This table gives calculated band gaps for 9 crystals that contain titanium. The method is TPSS, and the program is VASP 6.6.1. Before these calculations, all structures were relaxed with a different method, PBE. Mean atomic masses are given by the formula of each crystal and are not results of the calculations.

```
crystal     structure  mean atomic mass (u)  band gap (eV)
TiTaMo10       I4/mmm                    99           0.00
TiVPb2O6       P4/mmm                    61           0.00
TiSiC2         P6_3mc                    25           1.00
HfTiO4          P-4m2                    48           2.45
TiGe2            Fddd                    64           0.00
TiBrCl         P4/nmm                    54           1.43
Zr3TiO8         I-42m                    37           3.48
Ti2TaNbSi4       Pmmm                    60           0.00
Ba2HfTiO6       Fm-3m                    60           2.49
```

For TiVPb2O6 and Ba2HfTiO6, the mean atomic masses almost match at 61 u and 60 u, yet the band gaps are clearly apart, 0.00 eV against 2.49 eV. There is a tendency for the band gap to be smaller in crystals whose mean atomic mass is higher. The tendency does not hold for Ba2HfTiO6 and TiSiC2. The mean atomic mass of Ba2HfTiO6 is higher (60 u against 25 u), but its band gap is larger (2.49 eV against 1.00 eV). For the band gap, the mean is 2.10 eV over the 4 crystals that contain oxygen and 0.49 eV over all others.